Here we compare 10 crystals of space group P6_3/mmc. We calculate their maximum zone-centre phonon frequency without LO shift, density, volume per atom and minimum optical phonon frequency with rev-vdW-DF2, using VASP.

```
crystal  max. phonon at Γ, no LO shift (cm⁻¹)  density (g/cm³)  volume per atom (Å³)  min. optical phonon at Γ (cm⁻¹)
InSe                                    218.9            5.349                30.078                               11
HfSe2                                   227.4            7.500                24.831                               17
HfTe2                                   183.3            7.915                30.328                               17
HfS2                                    374.4            6.136                21.884                               20
WO2                                     709.4           10.279                11.623                               20
Sn                                      185.6            5.475                36.004                               25
MoSe2                                   344.0            6.855                20.500                               26
MoS2                                    461.7            4.966                17.840                               33
SiC                                     996.5            2.291                14.533                               35
Si                                      500.6            2.299                20.284                               97
```

We find the highest minimum optical phonon frequency for Si, at 97 cm⁻¹, and the lowest minimum optical phonon frequency for InSe, at 11 cm⁻¹. On the whole, the crystals with the higher maximum zone-centre phonon frequency without LO shift also have the higher minimum optical phonon frequency. WO2 and MoSe2 break the tendency. The maximum zone-centre phonon frequency without LO shift is higher for WO2 (709.4 cm⁻¹, against 344.0 cm⁻¹), while the minimum optical phonon frequency is lower for WO2 (20 cm⁻¹, against 26 cm⁻¹). The trend fails for HfSe2 and Sn too. Here HfSe2 carries the higher maximum zone-centre phonon frequency without LO shift (227.4 cm⁻¹ against 185.6 cm⁻¹), while the minimum optical phonon frequency of HfSe2, 17 cm⁻¹, is lower than the 25 cm⁻¹ of Sn.